This table brings together 8 crystals that contain nitrogen and their volume per atom, minimum direct gap and formation energy. The numbers come from r2SCAN+D3(BJ)-ATM calculations run in the unnamed code.

| crystal | structure | volume per atom (Å³) | minimum direct gap (eV) | formation energy (eV/atom) |
|---|---|---|---|---|
| HC4IN | P-1 | 15.24 | 1.539 | 0.17 |
| Sn3N4 | I-43d | 14.71 | 0.601 | 0.17 |
| Al2GaIn2N5 | R3m | 12.53 | 1.104 | -0.73 |
| Hf2CN4 | P-3m1 | 12.22 | 3.096 | -1.34 |
| AlCdNO | Pmc2_1 | 12.65 | 1.958 | -1.50 |
| Y2ScInN4 | C2/m | 13.22 | 1.794 | -1.54 |
| ScAlN2 | R-3m | 9.74 | 3.028 | -1.79 |
| TaNO | P2_1/c | 10.62 | 2.575 | -2.21 |

If you sort the crystals by formation energy, the volume per atom generally climbs along with it, if not at every single step. Not all crystals follow this pattern. The formation energy is higher for Al2GaIn2N5 (-0.73 eV/atom) than for Y2ScInN4 (-1.54 eV/atom), whereas the volume per atom of Al2GaIn2N5 (12.53 Å³) is smaller than that of Y2ScInN4 (13.22 Å³).